The table lists the work function and density of states near the Fermi level of 10 films with (111) faces, calculated with PBEsol in ABINIT.

```
crystal,crystal structure,film,work function (eV),DOS within 0.2 eV of the Fermi level (states/eV per atom)
Ta3Cu(111),Cu3Au type,7.0 Å,4.73,1.030
Rh3Ir2(111),–,"11 Å, Ir at the surface",5.64,1.317
Au2Rh3(111),–,"11 Å, Au at the surface",5.30,1.143
SnSb2(111),–,"8 Å, Sb at the surface",4.57,0.630
W(111),bcc,6.4 Å,4.17,0.933
Sn(111),–,"8 Å, Sn at the surface",3.77,0.630
Au(111),fcc,7.1 Å,5.26,0.317
Al(111),fcc,16.3 Å,4.11,0.434
Rh(111),fcc,6.5 Å,5.21,1.652
Sc3Al(111),Cu3Au type,12.6 Å,3.81,1.527
```

At the upper end of the range of work function lies Rh3Ir2(111) with 5.64 eV. At the lower end lies Sn(111) with 3.77 eV. When the crystals are ordered by density of states near the Fermi level, the values of the work function show no clear trend.